# Elemental crystals: density and volume per atom

Here are 14 elemental crystals. For each I give the density and volume per atom as I calculated them at the rSCAN level with VASP.

```
crystal,structure,density (g/cm³),volume per atom (Å³)
Ag,P6_3/mmc,10.37,17.27
Zn,hcp,7.46,14.55
Ti,fcc,4.64,17.14
Sb,bcc,7.52,26.90
S,P3_121,1.96,27.15
In,fcc,7.20,26.49
Sb,R-3m,6.36,31.79
Al,P6_3/mmc,2.81,15.97
Zn,I-43d,7.09,15.31
Bi,P4/nmm,10.06,34.51
Au,bcc,18.55,17.64
Zr,bcc,6.64,22.81
Au,P6_3/mmc,18.61,17.58
Al,bcc,2.76,16.24
```

Bi comes out on top in volume per atom at 34.51 Å³, while Zn (hcp) sits at the bottom with 14.55 Å³. Volume per atom and density don't seem to be connected here in any obvious way. The density follows from the mean atomic mass over the volume per atom, times 1.6605 to go from u per Å³ to g/cm³.